### Calculated outward shift of the neighbours, defect formation energy and maximum shift of a host atom of point defects in crystals that contain cadmium

To get a feel for how such data can be read, we start from a table of 10 point defects in crystals that contain cadmium. Their outward shift of the neighbours, defect formation energy and maximum shift of a host atom were calculated with SevenNet-l3i5 in SevenNet.

| crystal | crystal structure | defect | mean outward shift of neighbours (Å) | defect formation energy (eV) | max. shift of a host atom (Å) |
|---|---|---|---|---|---|
| BaAlCdSi2 | P3m1 | Al vacancy, cell of 29 atoms | −0.8 | 0.45 | 2.57 |
| Cd3TeS2 | P3m1 | Te vacancy, −3% biaxial strain in the (0001) plane, cell of 23 atoms | −0.4 | 0.67 | 0.69 |
| Cd4Te3Se | R3m | Cd vacancy (site 2 of 2), −3% biaxial strain in the (111) plane, cell of 31 atoms | −0.4 | 0.96 | 0.53 |
| CdSnAs2 | P-4m2 | As vacancy, cell of 31 atoms | 0.0 | 1.10 | 0.34 |
| MgCd2Te2S | I-4m2 | Te-on-Cd antisite, cell of 30 atoms | 0.0 | 1.84 | 0.29 |
| MgZn2Cd3O6 | P3m1 | Cd-on-Mg antisite, cell of 48 atoms | 0.2 | 3.12 | 0.19 |
| CdSe | zinc blende | Se-on-Cd antisite, cell of 32 atoms | 0.0 | 1.10 | 0.18 |
| MgZnCdO3 | P-3m1 | Mg vacancy, cell of 47 atoms | 0.1 | 6.75 | 0.16 |
| ScInCdO4 | R3m | Cd vacancy, cell of 48 atoms | 0.2 | 3.66 | 0.16 |
| Cs2CdHgF6 | Fm-3m | Cs vacancy, cell of 29 atoms | 0.1 | 4.90 | 0.13 |

If we sort the table by defect formation energy, the Mg vacancy in MgZnCdO3 comes out on top with 6.75 eV, and the Al vacancy in BaAlCdSi2 sits at the bottom with 0.45 eV. There is a clear inverse trend between the defect formation energy and the maximum shift of a host atom. On the whole, the crystals with a higher defect formation energy show a smaller maximum shift of a host atom.

Not every pair follows the trend, however. The Te-on-Cd antisite in MgCd2Te2S has a higher defect formation energy than the Se-on-Cd antisite in CdSe, with 1.84 eV compared with 1.10 eV, but its maximum shift of a host atom of 0.29 Å is larger than the 0.18 Å of the Se-on-Cd antisite in CdSe. The mean defect formation energy is 4.51 eV for the 3 crystals that contain oxygen and 1.57 eV for the crystals that remain. The defects considered are neutral, and each energy is given for atoms that are exchanged with the pure elements.